### Calculated electron affinity and band gap for films that contain aluminium

For 9 films that contain aluminium, the electron affinity and band gap were calculated with HSE06+D3(BJ) in VASP 6.6.1 and collected in the table below. Before these calculations, all structures had been relaxed using PBE.

```
crystal	crystal structure	film	electron affinity (eV)	band gap (eV)
AlGaBiSb(11-20)	R3m	6.7 Å	4.492	0.254
Al2Ga2InAs5(11-20)	R3m	8.2 Å	3.753	1.767
AlInS3(11-20)	R3c	12.7 Å	4.581	2.451
Al3SbAsP(11-20)	P3m1	4.1 Å	3.459	2.575
Al2O3(100)	C2/m	5.8 Å	2.395	5.861
Al3Ga2As3P2(100)	Imm2	8.0 Å	3.917	1.905
Al2GaAsP2(11-20)	P3m1	7.9 Å	3.983	1.938
AlAs(110)	zinc blende	6.1 Å	4.895	0.910
Al4AsP3(11-20)	R3m	5.9 Å	4.932	1.042
```

The band gap ranged from 0.254 eV for AlGaBiSb(11-20) to 5.861 eV for Al2O3(100). The crystals with the larger band gap generally had the smaller electron affinity. The tendency did not hold for AlInS3(11-20) and Al2Ga2InAs5(11-20). With a larger band gap (2.451 eV against 1.767 eV), AlInS3(11-20) nevertheless had the larger electron affinity of the two (4.581 eV against 3.753 eV). Al4AsP3(11-20) and AlGaBiSb(11-20) likewise did not follow the tendency: with 1.042 eV against 0.254 eV, Al4AsP3(11-20) had the larger band gap, while its electron affinity was larger, at 4.932 eV against 4.492 eV for AlGaBiSb(11-20).